The following table collects the band gap and effective electron mass for 11 crystals of two elements. Every entry comes from a calculation with LDA in FLEUR MaX-R8.1. The atomic positions and cell shapes were taken from a relaxation with r2SCAN+rVV10.

```
crystal  structure  band gap (eV)  electron mass (mₑ)
MoSe2     P6_3/mmc           0.83                 0.6
BN             R3m           3.94                 0.5
TlF      rock salt           1.78                 0.3
MoTe2     P6_3/mmc           0.75                 0.5
MoS2      P6_3/mmc           0.84                 0.6
PtS2        P6_3mc           0.81                 0.3
WSe2      P6_3/mmc           0.97                 0.5
WTe2      P6_3/mmc           0.85                 0.4
InF      rock salt           0.74                 0.2
ZrS2        P6_3mc           0.88                 0.7
CsF      rock salt           5.20                 0.4
```

- The band gap ranges from 0.74 eV for InF up to 5.20 eV for CsF.
- Plotting effective electron mass against band gap for this table would show a scatter without a clear trend.
- In the sequence MoS2 0.84 eV, MoSe2 0.83 eV, MoTe2 0.75 eV, only one element is replaced by the next one down its group, and each step lowers the band gap.